# Formation energy, density and mean nearest-neighbour distance for a set of crystals of space group Pmmm

Table entries give the formation energy, density and mean nearest-neighbour distance for 9 crystals of space group Pmmm. These values come from PBEsol calculations carried out in VASP. Unlike the other columns, the mean atomic mass comes from the formula alone.

| crystal | mean atomic mass (u) | formation energy (eV/atom) | density (g/cm³) | mean nearest-neighbour distance (Å) |
|---|---|---|---|---|
| Ti3MoSi4 | 44.0 | −0.5126 | 5.17 | 2.56 |
| LiInS2 | 46.5 | −0.5996 | 3.20 | 2.53 |
| Co3PtSi8 | 49.7 | −0.5683 | 6.23 | 2.31 |
| YTaB4 | 52.2 | −0.7492 | 8.53 | 2.03 |
| Ti3TaSi4 | 54.6 | −0.5383 | 6.26 | 2.59 |
| HfTa3O8 | 70.8 | −2.8730 | 9.89 | 2.02 |
| NbV2WGe8 | 80.0 | −0.2166 | 8.93 | 2.65 |
| Zr2HfTaSi4 | 81.8 | −0.5211 | 8.06 | 2.67 |
| TiNbAl2Co2Pt2 | 87.8 | −0.5488 | 10.56 | 2.61 |

The formation energy ranges from −2.8730 eV/atom for HfTa3O8 to −0.2166 eV/atom for NbV2WGe8. The formation energy and the mean nearest-neighbour distance tend to increase together. Ti3MoSi4 and TiNbAl2Co2Pt2 run against this tendency. Ti3MoSi4 has the higher formation energy (−0.5126 eV/atom against −0.5488 eV/atom), yet its mean nearest-neighbour distance is smaller (2.56 Å against 2.61 Å).